Films that contain niobium: calculated density of states near the Fermi level and work function

For 11 films that contain niobium, we calculated the density of states near the Fermi level and work function with LDA, using Quantum ESPRESSO, and the results are collected in the table below. All structures had previously been relaxed with PBEsol, a different method from the one used for the properties.

```
crystal	crystal structure	film	DOS within 0.2 eV of the Fermi level (states/eV per atom)	work function (eV)
Zr5Ti3Nb2(100)	–	8 Å, Nb at the surface	1.38	3.716
TaNbC2(001)	–	9 Å, Nb at the surface	0.42	3.855
HfNbC2(001)	–	9 Å, Hf at the surface	0.28	3.873
Nb3V2W3Si6Ge4(100)	–	12 Å, V at the surface	0.68	4.263
TaNb3N4(10-10)	–	10 Å, Ta at the surface	0.47	4.293
NbSi2(0001)	P6_222	10.9 Å	0.75	4.306
Nb2Te3(100)	C2/m	6.2 Å	0.55	4.752
TaNb(110)	CsCl type	13.9 Å	1.31	4.864
NbWSi2As2(100)	–	8 Å, As at the surface	0.52	4.954
Nb3Pt2W3Si6Ge4(100)	–	12 Å, Pt at the surface	0.49	5.073
NbPt2(001)	Immm	8.5 Å	1.09	5.552
```

No clear connection between the density of states near the Fermi level and the work function emerges from these values.